## Maximum atomic spin moments, crystals that contain cobalt

Maximum atomic spin moments of 7 crystals that contain cobalt, from revPBE calculations in FLEUR. Crystal structures relaxed with PBE before these calculations. Mean atomic mass comes from the formula alone.

```
crystal     structure  max. spin moment of an atom (μB)  mean atomic mass (u)
TaNbCo2        P4/mmm                               1.5                    98
Co9Rh2Ir        P-62m                               1.8                    77
CoNiPt2          Pmmm                               2.0                   127
CoNiPd2          Cmmm                               2.0                    83
CoO              R-3m                               2.4                    37
MnCoNi6        P4/mmm                               3.3                    58
MnCo2RuPb2      P-3m1                               3.5                   115
```

Here, knowing maximum atomic spin moment says little about mean atomic mass. Of all entries, MnCo2RuPb2 has the largest maximum atomic spin moment and TaNbCo2 the smallest maximum atomic spin moment, with 3.5 μB and 1.5 μB.